This table lists the formation energy and isotopically pure lattice thermal conductivity at 300 K of 10 crystals of space group P-4m2 that contain phosphorus. All values were calculated with PET-OMat-S in UPET 0.3.1.

| crystal | formation energy (eV/atom) | lattice thermal conductivity at 300 K, single isotopes (W/(m K)) |
|---|---|---|
| AlBP2 | -0.27 | 89.8 |
| GaBP2 | -0.20 | 76.8 |
| Al2AsP | -0.55 | 53.5 |
| Ga3InP4 | -0.36 | 43.7 |
| Al3GaAs2P2 | -0.50 | 41.6 |
| Al3AsP2 | -0.57 | 40.1 |
| Al2SbP | -0.32 | 34.2 |
| Ga3AsP2 | -0.38 | 29.4 |
| Al3InP4 | -0.52 | 28.6 |
| In3AsP2 | -0.23 | 28.0 |

The highest formation energy belongs to GaBP2 (-0.20 eV/atom). The lowest formation energy belongs to Al3AsP2 (-0.57 eV/atom). In this table, the formation energy and the isotopically pure lattice thermal conductivity at 300 K show no clear relation. Here is a group series: Al3AsP2 -0.57 eV/atom, Ga3AsP2 -0.38 eV/atom, In3AsP2 -0.23 eV/atom. Only one element is swapped, each time for the next one down. The formation energy increases at each step. Among the crystals that contain aluminium, 6 in all, the mean formation energy is -0.46 eV/atom. Among the others it is -0.29 eV/atom.